### Computed Poisson's ratio, Debye temperature and elastic constant C33 for crystals of space group R3m

Using UPET, the Poisson's ratio, Debye temperature and elastic constant C33 of 15 crystals of space group R3m were calculated with PET-MAD-S 1.6. The results are tabulated below.

| crystal | Poisson's ratio | elastic Debye temperature (K) | C33 (GPa) |
|---|---|---|---|
| Si4PbC5 | 0.2098 | 705.86 | 347 |
| Al3B2AsP4 | 0.2252 | 595.63 | 242 |
| Ge4TeSe3 | 0.2414 | 198.56 | 20 |
| Si7Ge3 | 0.2441 | 470.69 | 166 |
| Si12GeSn | 0.2454 | 488.79 | 169 |
| Si7Ge3C4 | 0.2460 | 606.68 | 321 |
| AlGa2InSb4 | 0.2705 | 233.54 | 94 |
| ZnSiN2 | 0.2747 | 684.95 | 370 |
| Ga2In2SbAs3 | 0.2764 | 253.74 | 111 |
| TaSiC2 | 0.2793 | 529.85 | 413 |
| MgPb3Te2Se2 | 0.2936 | 179.56 | 62 |
| In5As3P2 | 0.3086 | 246.46 | 108 |
| GeSn2Pb | 0.3112 | 174.07 | 74 |
| HfMoSiN | 0.3230 | 392.52 | 339 |
| CoCuSeO | 0.3595 | 336.14 | 370 |

- Of the listed crystals, Si4PbC5 has the highest Debye temperature, at 705.86 K, and GeSn2Pb the lowest, at 174.07 K.
- Where the Debye temperature is higher, the elastic constant C33 is usually higher too.
- One exception is given by Al3B2AsP4 and CoCuSeO, with values of Debye temperature of 595.63 K and 336.14 K and values of elastic constant C33 of 242 GPa and 370 GPa. Here the crystal with the higher Debye temperature, Al3B2AsP4, has the lower elastic constant C33.
- Averaged over the 7 crystals that contain silicon, the Debye temperature is 554.19 K. The remaining crystals average 277.21 K.